Calculations with MACE-MPA-0 in MACE 0.3.16 give the elastic constant C11, elastic constant C33, density and elastic constant C13 of 14 crystals of space group I4_1/amd, collected in the table.

```
crystal  C11 (GPa)  C33 (GPa)  density (g/cm³)  C13 (GPa)
NbWSi4         491        591              7.8      134.8
VWSi4          458        529              7.3      125.0
TaGaO4         443        455              7.7      141.0
Al2Ir          279        218              8.6       67.9
MnZnO2         213        239              5.8      147.5
CoPtSi4        191        186              7.0      137.2
FeCu           181        190              8.3      134.6
LaAsO4         176        264              5.0       82.8
CoPdSi4        170        184              5.3      137.8
LaNO4          124        318              4.7       75.5
MgMoO4         119        120              3.9       60.8
Li4PbN2        117        109              4.6       29.8
HfSiS4         112        182              4.4       71.8
NaReO4          39         45              4.3       28.9
```

Crystals with a higher elastic constant C11 tend to have a higher density as well. Compared with FeCu, VWSi4 has a higher elastic constant C11, 458 GPa against 181 GPa, and nevertheless a lower density, 7.3 g/cm³ against 8.3 g/cm³. The density spans from 3.9 g/cm³ for MgMoO4 to 8.6 g/cm³ for Al2Ir.